The minimum direct gaps reported here for 9 crystals that contain germanium are calculated values. They were obtained with VASP, using r2SCAN. The structures used here were obtained from a previous relaxation with PBE. The mean atomic mass is given for reference and is derived from the chemical formula alone.

```
crystal    structure  mean atomic mass (u)  minimum direct gap (eV)
SiGe2          I-4m2                    58                      0.8
ZrHfGeO6        P3m1                    49                      2.6
SiGe4PbN8       C2/m                    46                      0.8
SiGe2PbO8         P3                    42                      2.2
HfSiGe2O8         P3                    40                      4.3
LiAgGeO3        Pmm2                    39                      1.5
Y2SiGeO7          Pm                    36                      4.8
GeO2           I-4m2                    35                      4.2
TiGeO4         F-43m                    31                      4.8
```

In general, a higher mean atomic mass is accompanied by a smaller minimum direct gap. Counter to this tendency, the minimum direct gap of ZrHfGeO6 (2.6 eV) is larger than that of LiAgGeO3 (1.5 eV), even though the mean atomic mass of ZrHfGeO6 is higher (49 u vs 39 u).